**Elastic constant C44, elastic constant C13, mean nearest-neighbour distance and elastic constant C12 in a set of crystals of space group I4/mmm that contain oxygen**

UPET 0.3.1 was used with PET-MAD-S 1.6 for all entries. The table holds elastic constant C44, elastic constant C13, mean nearest-neighbour distance and elastic constant C12. It covers 6 crystals of space group I4/mmm that contain oxygen.

```
crystal  C44 (GPa)  C13 (GPa)  mean nearest-neighbour distance (Å)  C12 (GPa)
Bi2SeO2       12.6      43.44                                 2.51      70.57
Ba3PdO4        5.4      28.23                                 2.31     111.93
Ba2ZrO4       50.0      63.88                                 2.25      50.74
Ba2HfO4       51.0      65.44                                 2.25      54.42
Ba3NiO4       13.3      39.09                                 2.21     103.11
Ba2TiO4       48.4      63.93                                 2.21      73.55
```

Among these crystals, Ba2HfO4 has the highest elastic constant C44. Ba3PdO4 has the lowest one. There is a trend here. Where the elastic constant C44 is higher, the elastic constant C13 is mostly higher as well. An exception is Ba2ZrO4 compared with Ba2TiO4. Its elastic constant C44 is higher: 50.0 GPa versus 48.4 GPa. Its elastic constant C13 is lower: 63.88 GPa versus 63.93 GPa.